**Calculated maximum atomic spin moments for crystals of space group R3 that contain oxygen**

The maximum atomic spin moments of 7 crystals of space group R3 that contain oxygen were calculated with r2SCAN+rVV10, using VASP, and are given in the table. Structures were relaxed beforehand with PBEsol. Mean atomic mass is not a calculated result. It follows from the formula.

\begin{tabular}{lrr}
\hline
crystal & mean atomic mass (u) & max. spin moment of an atom (μB) \\
\hline
LaFeBi2O6 & 71 & 4.080 \\
Hf2CdCuO6 & 63 & 0.675 \\
CdCuSn2O6 & 51 & 0.673 \\
Mn3WO6 & 44 & 4.374 \\
InFe3O6 & 38 & 4.036 \\
GaFe3O6 & 33 & 3.975 \\
AlFe3O6 & 29 & 4.016 \\
\hline
\end{tabular}

The largest maximum atomic spin moment belongs to Mn3WO6 (4.374 μB), the smallest maximum atomic spin moment to CdCuSn2O6 (0.673 μB). Between maximum atomic spin moment and mean atomic mass the table shows no evident link. Maximum atomic spin moment averages 4.027 μB over the 4 crystals that contain iron and 1.907 μB over the remaining ones. Down the group, maximum atomic spin moment does not change in one direction: AlFe3O6 4.016 μB, GaFe3O6 3.975 μB, InFe3O6 4.036 μB.

Some of these crystals exist only on paper, and calculations of this kind do not show which ones can be made.